**Calculated minimum direct gaps of crystals of space group R3m**

The following 18 crystals of space group R3m are shown with minimum direct gaps. The calculations used B3LYP and were run in VASP. Before these calculations, all crystal structures had been relaxed with PBEsol. The mean atomic mass needs no calculation. The formula alone fixes it. Some of these crystals exist only on paper. Calculations of this kind do not show which ones can be made.

```json
[
  {"crystal": "Al3InAs4", "mean atomic mass (u)": 61.93, "minimum direct gap (eV)": 2.11},
  {"crystal": "Al3InP4", "mean atomic mass (u)": 39.96, "minimum direct gap (eV)": 3.29},
  {"crystal": "Al3InSb4", "mean atomic mass (u)": 85.35, "minimum direct gap (eV)": 1.82},
  {"crystal": "CuTeCN", "mean atomic mass (u)": 54.29, "minimum direct gap (eV)": 2.88},
  {"crystal": "CaTiO3", "mean atomic mass (u)": 27.19, "minimum direct gap (eV)": 4.83},
  {"crystal": "AlGaIn2As4", "mean atomic mass (u)": 78.25, "minimum direct gap (eV)": 0.93},
  {"crystal": "Si3Ge2", "mean atomic mass (u)": 45.90, "minimum direct gap (eV)": 2.08},
  {"crystal": "CuSeCN", "mean atomic mass (u)": 42.13, "minimum direct gap (eV)": 3.69},
  {"crystal": "InGaZnO4", "mean atomic mass (u)": 44.85, "minimum direct gap (eV)": 3.28},
  {"crystal": "Zn3Cd2Se2S3", "mean atomic mass (u)": 67.51, "minimum direct gap (eV)": 2.16},
  {"crystal": "CuCNO", "mean atomic mass (u)": 26.39, "minimum direct gap (eV)": 4.33},
  {"crystal": "Au2IBr", "mean atomic mass (u)": 150.19, "minimum direct gap (eV)": 0.74},
  {"crystal": "SrTiO3", "mean atomic mass (u)": 36.70, "minimum direct gap (eV)": 4.12},
  {"crystal": "Tl3AsS3", "mean atomic mass (u)": 112.03, "minimum direct gap (eV)": 1.88},
  {"crystal": "TiSiC2", "mean atomic mass (u)": 24.99, "minimum direct gap (eV)": 2.62},
  {"crystal": "ZnPbSeS", "mean atomic mass (u)": 95.90, "minimum direct gap (eV)": 1.66},
  {"crystal": "Cu2IBr", "mean atomic mass (u)": 83.47, "minimum direct gap (eV)": 2.45},
  {"crystal": "Li2IBr", "mean atomic mass (u)": 55.17, "minimum direct gap (eV)": 5.49}
]
```

Li2IBr has the largest minimum direct gap in the table, 5.49 eV. Au2IBr has the smallest minimum direct gap, 0.74 eV. Most pairs of crystals follow one pattern. The one with the larger minimum direct gap has the lower mean atomic mass. One exception is Li2IBr against TiSiC2. Li2IBr has the larger minimum direct gap (5.49 eV against 2.62 eV), but its mean atomic mass is higher: 55.17 u against 24.99 u.